For this report, 11 films with (010) faces were studied. Their density of states near the Fermi level and work function, as calculated with HSE06 in the unnamed plane-wave code, are shown in the table. A separate method, r2SCAN, was used to relax the crystal structures before these calculations were made.

```
crystal        crystal structure    film  DOS within 0.2 eV of the Fermi level (states/eV per atom)  work function (eV)
Ba6NO3F2(010)               C2/m   5.9 Å                                                       0.31                2.13
Sc6As2S(010)                C2/m   3.7 Å                                                       0.76                2.85
YWO4(010)                   Cmmm  13.8 Å                                                       0.28                3.84
Cu4Pd(010)                  I4/m   7.3 Å                                                       0.21                4.42
ScWO4(010)                  Cmmm   6.9 Å                                                       0.31                4.45
AlWO4(010)                P2_1/c   6.8 Å                                                       0.33                4.62
TiAl5Ru6(010)               Cmmm  12.7 Å                                                       0.51                4.73
Cu2GeTe3(010)               Imm2  12.6 Å                                                       0.06                4.74
MoAs2(010)                  C2/m   4.9 Å                                                       0.41                4.79
WP2(010)                    C2/m   4.7 Å                                                       0.43                5.01
Cd5HgO6(010)                C2/m  15.0 Å                                                       0.09                5.09
```

No clear tendency links the work function to the density of states near the Fermi level in these results. Among these crystals, the work function is largest for Cd5HgO6(010) (5.09 eV) and smallest for Ba6NO3F2(010) (2.13 eV). Cu2GeTe3(010) and MoAs2(010) are almost equal in work function, at 4.74 eV and 4.79 eV, yet they differ clearly in density of states near the Fermi level, which is 0.06 states/eV per atom for Cu2GeTe3(010) and 0.41 states/eV per atom for MoAs2(010).